This memo reports the transverse speed of sound, bulk modulus and shear modulus of 16 crystals that contain indium. All values were calculated with PET-MAD-S 1.6 using UPET 0.3.1.

```
crystal        structure  transverse speed of sound (km/s)  bulk modulus (GPa)  shear modulus (GPa)
InAgS2             I-42d                              1.47                  54                10.48
In3Tl5C6              Pm                              2.09                  82                40.38
InTlAg2S4            I-4                              1.45                  53                11.43
Al6In2As5N3           Pm                              3.27                  93                49.04
Al3In         Cu3Au type                              1.83                  75                14.96
AlIn2Sb3           P-3m1                              1.94                  54                24.48
ScAl2InN4           R-3m                              5.22                 226               151.74
In3Ag7Au2           Amm2                              1.33                  74                19.43
AlGaIn2SbAs3        Amm2                              2.39                  56                29.53
Y2AlIn5           I4/mmm                              2.16                  58                31.95
In4SeS3            Pm-3m                              2.04                  56                23.73
GaInS3               R32                              2.39                  88                26.34
GaIn2Se3            Immm                              1.91                  45                22.72
In4SbAs2P           P3m1                              2.15                  55                24.95
Sc3AlInN5           P2/m                              5.22                 209               142.99
AlGa2In3Sb6           Cm                              2.11                  45                23.93
```

Of the crystals in the table, ScAl2InN4 has the highest shear modulus, at 151.74 GPa, and InAgS2 has the lowest, at 10.48 GPa. As a rule, though not without exceptions, the crystals with the higher transverse speed of sound are also those with the higher shear modulus. The tendency is not followed by GaInS3 and In3Tl5C6. Here GaInS3 has the higher transverse speed of sound, 2.39 km/s compared with 2.09 km/s, while its shear modulus of 26.34 GPa is lower than the value of 40.38 GPa for In3Tl5C6. Another case of this kind is found in InAgS2 and In3Ag7Au2. The transverse speed of sound of InAgS2, 1.47 km/s, is higher than that of In3Ag7Au2, 1.33 km/s. Nevertheless, the shear modulus of InAgS2 (10.48 GPa) is lower than that of In3Ag7Au2 (19.43 GPa).